This table contains the band gap and mean nearest-neighbour distance of 13 crystals of space group I-42m. All values were obtained from calculations with r2SCAN in VASP.

| crystal | band gap (eV) | mean nearest-neighbour distance (Å) |
|---|---|---|
| KScRu2O6 | 0.000 | 2.04 |
| SrNb2PbO6 | 0.000 | 2.17 |
| TiCu2HgTe4 | 0.169 | 2.62 |
| Zn2GaAgS4 | 2.029 | 2.33 |
| Mg2InAgS4 | 2.217 | 2.47 |
| ZrHf3O8 | 5.023 | 2.05 |
| Ga2CdSnAs4 | 0.196 | 2.52 |
| Cd2GeSnAs4 | 0.000 | 2.53 |
| Zn2InAgSe4 | 0.941 | 2.51 |
| ZrZnCu2Se4 | 1.003 | 2.45 |
| In4AsPN2 | 0.000 | 2.32 |
| In2CdS4 | 1.819 | 2.49 |
| Mg4SnPbP4 | 0.000 | 2.68 |

For the crystals considered here, the mean nearest-neighbour distance and the band gap vary largely independently of each other.